## Crystals that contain bromine: calculated electronic permittivity, Poisson's ratio, band gap and volume per atom

Calculations with Quantum ESPRESSO at the PBEsol level yielded the electronic permittivity, Poisson's ratio, band gap and volume per atom reported below for 13 crystals that contain bromine. Band gaps calculated with PBEsol are usually smaller than measured ones.

```
crystal    structure  electronic relative permittivity  Poisson's ratio  band gap (eV)  volume per atom (Å³)
LiBr       rock salt                               3.6            0.229           4.98                  19.8
NaLi3Br4       Pm-3m                               3.4            0.243           4.61                  21.6
Cs4IBr3        Im-3m                               3.3            0.248           4.13                  40.2
Sr2H2BrCl       P4mm                               3.9            0.258           3.67                  19.9
RbBr       CsCl type                               3.0            0.258           4.08                  33.4
KBr        CsCl type                               3.0            0.276           3.99                  30.1
K3LiBr4        Pm-3m                               2.8            0.278           3.99                  32.0
CsBr       rock salt                               2.7            0.304           4.34                  46.4
Li3AgBr4       Pm-3m                               4.3            0.310           1.02                  21.2
Zn3Br4F2      I4/mmm                               3.6            0.327           1.68                  23.8
KTlBr2         P-3m1                               3.6            0.328           3.06                  35.1
TlBr       rock salt                               5.4            0.345           1.81                  35.0
AgBr       rock salt                               6.6            0.406           0.49                  22.8
```

The highest Poisson's ratio in the table is found for AgBr, at 0.406, and the lowest for LiBr, at 0.229. A lower Poisson's ratio is mostly found in crystals whose band gap is larger. Not all pairs follow the trend. For CsBr, the band gap is larger than for Sr2H2BrCl (4.34 eV against 3.67 eV), while the Poisson's ratio of CsBr (0.304) is higher than that of Sr2H2BrCl (0.258).